### Table of bulk modulus and Young's modulus for crystals of the CsCl type

The table below gives the bulk modulus and Young's modulus of 10 crystals of the CsCl type, calculated with MEAM in LAMMPS 22 Jul 2025. Do not confuse the mean atomic mass with the calculated values. It is taken from the formula.

```
crystal	bulk modulus (GPa)	mean atomic mass (u)	Young's modulus (GPa)
TiNi	142	53.3	150.48
FeCo	215	57.4	220.83
LiMg	21	15.6	35.04
AlNi	159	42.8	188.46
YMg	45	56.6	57.32
AlPt	242	111.0	186.38
ZrAg	108	99.5	83.39
AlCo	163	43.0	270.77
MnCo	177	56.9	91.78
TiCo	176	53.4	274.28
```

Of all the crystals listed, TiCo has the highest Young's modulus (274.28 GPa) and LiMg the lowest (35.04 GPa). In most cases, going to a crystal with a higher bulk modulus also brings a higher Young's modulus. The tendency does not hold everywhere. Take AlPt and AlCo: AlPt has the higher bulk modulus, 242 GPa against 163 GPa, but its Young's modulus of 186.38 GPa is lower than the 270.77 GPa of AlCo.